### Calculated minimum direct gap, ionisation energy and surface energy of films that contain silicon

Each row gives minimum direct gap, ionisation energy and surface energy for one of 9 films that contain silicon. The values come from PBE calculations in SIESTA 5.4.2.

\begin{tabular}{lrrrrr}
\hline
crystal & crystal structure & film & minimum direct gap (eV) & ionisation energy (eV) & surface energy (J/m²) \\
\hline
SrAl2Si2(11-20) & P-3m1 & 8.4 Å & 0.833 & 3.37 & 0.8 \\
ZrSiC2(11-20) & R3m & 8.3 Å & 0.797 & 3.40 & 1.4 \\
La2Si3N4O3(100) & P-42\_1m & 11.7 Å & 2.059 & 3.89 & 2.2 \\
SnGeSiC(11-20) & R3m & 3.8 Å & 0.921 & 4.72 & 0.8 \\
ZnSiN2(11-20) & P3m1 & 7.7 Å & 1.127 & 5.15 & 1.2 \\
MgSiO3(100) & C2/m & 20.8 Å & 3.070 & 6.53 & 1.2 \\
NbSi2BiO8(100) & I-4m2 & 3.4 Å & 1.206 & 6.53 & 0.7 \\
ZrSiO4(110) & I4\_1/amd & 4.7 Å & 3.867 & 7.69 & 1.2 \\
HfSiO4(110) & I4\_1/amd & 4.7 Å & 3.947 & 7.77 & 1.3 \\
\hline
\end{tabular}

Where the ionisation energy is higher, the minimum direct gap is mostly larger too. An exception: ZnSiN2(11-20) has a higher ionisation energy than La2Si3N4O3(100) (5.15 eV against 3.89 eV), yet its minimum direct gap of 1.127 eV is smaller than the 2.059 eV of La2Si3N4O3(100). Mean minimum direct gap: 2.830 eV for the 5 crystals that contain oxygen, 0.919 eV for the rest. The largest minimum direct gap is found for HfSiO4(110), with 3.947 eV. The smallest is found for ZrSiC2(11-20), with 0.797 eV.